Table of bulk modulus, density of states near the Fermi level and volume per atom for crystals of space group Pm-3m

Calculations with r2SCAN, carried out in the unnamed plane-wave code, yielded the bulk modulus, density of states near the Fermi level and volume per atom of the 10 crystals of space group Pm-3m shown in the table.

| crystal | bulk modulus (GPa) | DOS within 0.2 eV of the Fermi level (states/eV per atom) | volume per atom (Å³) |
|---|---|---|---|
| VO | 281.61 | 0.555 | 9.8 |
| WO | 325.56 | 0.782 | 11.6 |
| Zr3HfC4 | 234.60 | 0.123 | 12.9 |
| Mg3InC | 67.12 | 0.305 | 17.8 |
| GaCd3C | 66.98 | 0.351 | 19.6 |
| Ca3GeN | 60.92 | 0.712 | 22.0 |
| Se | 76.21 | 0.475 | 22.3 |
| Y3CdN | 86.19 | 0.654 | 22.4 |
| La3ScN | 57.49 | 1.029 | 27.8 |
| La3YN | 52.78 | 0.971 | 28.8 |

Among the crystals listed, La3YN has the largest volume per atom, at 28.8 Å³, and VO the smallest, at 9.8 Å³. As a rule, crystals whose volume per atom is larger have a lower bulk modulus. The tendency is not followed by Y3CdN and GaCd3C. Although the volume per atom of Y3CdN is larger (22.4 Å³ against 19.6 Å³), its bulk modulus is higher than that of GaCd3C (86.19 GPa against 66.98 GPa). The mean volume per atom is 25.2 Å³ among the 4 crystals that contain nitrogen and 15.7 Å³ among the others.